# Calculated electron affinity and ionisation energy for films with (100) faces that contain nitrogen

The following table gives the electron affinity and ionisation energy for 9 films with (100) faces that contain nitrogen. These values come from PBE+D3(BJ) calculations carried out in CP2K 2026.2. Prior to these calculations, the structures were relaxed with PBE.

```
crystal	crystal structure	film	electron affinity (eV)	ionisation energy (eV)
Cs2TeC2SN2(100)	–	8 Å, Te at the surface	1.49	5.06
ZnSnN2(100)	Pca2_1	14.8 Å	5.06	5.08
Cs2C2SN2O(100)	–	8 Å, O at the surface	1.08	5.23
Cs2SeC2SN2(100)	–	8 Å, Se at the surface	1.47	5.27
GaInN2(100)	Pmn2_1	5.1 Å	4.77	5.33
Al5P4N(100)	Imm2	5.6 Å	4.89	5.34
Al2GaAsN2(100)	P2_1	15.5 Å	3.74	5.38
CsCSN(100)	–	8 Å, S at the surface	1.36	5.38
ZnGeN2(100)	Pna2_1	8.3 Å	4.44	5.55
```

No systematic trend connects the electron affinity with the ionisation energy in the table. The ionisation energy spans from 5.06 eV for Cs2TeC2SN2(100) to 5.55 eV for ZnGeN2(100).